Here we compare transverse speed of sound, longitudinal speed of sound and Young's modulus for 17 crystals of two elements. The values come from calculations with SevenNet-0, run in SevenNet.

```
crystal  structure  transverse speed of sound (km/s)  longitudinal speed of sound (km/s)  Young's modulus (GPa)
RbCl     rock salt                             1.645                                2.88                   18.1
In4Pt        Im-3m                             0.984                                3.07                   23.6
LiGd     CsCl type                             1.774                                3.21                   41.5
RhSb3         Im-3                             1.661                                3.91                   57.9
RhTe     NiAs type                             1.583                                4.03                   65.9
W5Mo3           P2                             1.253                                4.57                   71.0
V2Mo      P6_3/mmc                             1.831                                5.73                   74.6
YIr      CsCl type                             1.615                                3.79                   83.3
SiGe          Imm2                             2.927                                5.44                   85.0
SiO2        P3_221                             4.171                                6.09                   91.5
Ta2Mo3      I4/mmm                             1.804                                4.75                  118.5
Co9Cu5        Amm2                             2.326                                5.09                  133.3
CoRh       WC type                             2.322                                4.49                  151.4
SnO2        rutile                             3.418                                6.40                  201.2
FeCo4       I4/mmm                             3.080                                5.57                  217.8
MnCo3        P-6m2                             3.190                                6.00                  246.4
GeO2        rutile                             4.399                                7.67                  288.5
```

There is a tendency here. Crystals with a higher transverse speed of sound mostly show a higher longitudinal speed of sound too. Take LiGd and W5Mo3. LiGd has the higher transverse speed of sound, 1.774 km/s against 1.253 km/s. But its longitudinal speed of sound is lower, 3.21 km/s against 4.57 km/s.

GeO2 has the highest transverse speed of sound in the table, at 4.399 km/s. In4Pt has the lowest transverse speed of sound, at 0.984 km/s. Split the table in two. The 3 crystals that contain oxygen average 3.996 km/s in transverse speed of sound, the others 2.000 km/s.